Outward shift of the neighbours and maximum shift of a host atom of germanium vacancies in crystals that contain germanium

Below are 6 germanium vacancies in crystals that contain germanium. For each, outward shift of the neighbours and maximum shift of a host atom were calculated with MACE-MPA-0, using MACE.

| crystal | crystal structure | defect | mean outward shift of neighbours (Å) | max. shift of a host atom (Å) |
|---|---|---|---|---|
| Li2CdGe | Heusler | Ge vacancy, cell of 31 atoms | 0.0 | 0.055 |
| Cr3Fe3Ge2 | P-6m2 | Ge vacancy (site 1 of 2), cell of 23 atoms | -0.1 | 0.103 |
| Si7Ge3Sn2 | P3m1 | Ge vacancy (site 2 of 3), cell of 35 atoms | 0.0 | 0.271 |
| Si3Ge2 | C2/m | Ge vacancy (next to 1 Ge and 3 Si), cell of 29 atoms | -0.3 | 0.377 |
| Si2GeSn | Pmm2 | Ge vacancy, −2.4% biaxial strain in the (001) plane, cell of 31 atoms | -0.2 | 0.472 |
| SiGe | Cm | Ge vacancy (site 2 of 4), cell of 31 atoms | -0.2 | 0.515 |

The maximum shift of a host atom is largest for the Ge vacancy in SiGe (0.515 Å) and smallest for the Ge vacancy in Li2CdGe (0.055 Å). Where the outward shift of the neighbours is larger, the maximum shift of a host atom is mostly smaller. Compare the Ge vacancy in SiGe and the Ge vacancy in Si3Ge2. For the Ge vacancy in SiGe, the outward shift of the neighbours is -0.2 Å, for the Ge vacancy in Si3Ge2 it is -0.3 Å. So the outward shift of the neighbours of the Ge vacancy in SiGe is larger. But the maximum shift of a host atom of the Ge vacancy in SiGe, 0.515 Å, is larger than that of the Ge vacancy in Si3Ge2, 0.377 Å.